Point defects in crystals that contain oxygen compared by gap between filled and empty levels and maximum atomic spin moment

This section collects gap between filled and empty levels and maximum atomic spin moment for 11 point defects in crystals that contain oxygen. The values are results of PBE calculations carried out with CP2K. Before these calculations, all structures were relaxed with r2SCAN.

```
crystal     crystal structure                                      defect  gap between filled and empty levels (eV)  max. spin moment of an atom (μB)
ZnCr2O4              I4_1/amd                 O vacancy, cell of 27 atoms                                       1.0                             3.108
LaYNb2O8                   C2  Nb vacancy (site 2 of 2), cell of 23 atoms                                       0.7                             0.398
Mg2Zr3O8               P6_3mc         Mg-on-Zr antisite, cell of 26 atoms                                       0.6                             0.825
Y2O3                     R-3c           Li interstitial, cell of 31 atoms                                       0.5                             0.474
Na2MoO4                spinel                   F-doped, cell of 28 atoms                                       0.5                             0.834
ZrTiPb2O6                P4mm                  In-doped, cell of 30 atoms                                       0.4                             0.732
Cs4AgAu3O4               Fmm2                  Pb-doped, cell of 36 atoms                                       0.3                             0.683
ZrHfO4                 I4_1/a                  Cu-doped, cell of 24 atoms                                       0.1                             0.531
Hf2SiSnO8               I-4m2                   V-doped, cell of 24 atoms                                       0.0                             1.183
Sr2NiMoO6                I4/m                                     16.7% N                                       0.0                             0.872
Mg2SiGeO6                  R3                  Ga-doped, cell of 40 atoms                                       0.0                             0.102
```

The maximum atomic spin moment does not follow the gap between filled and empty levels in any evident way for this set of crystals.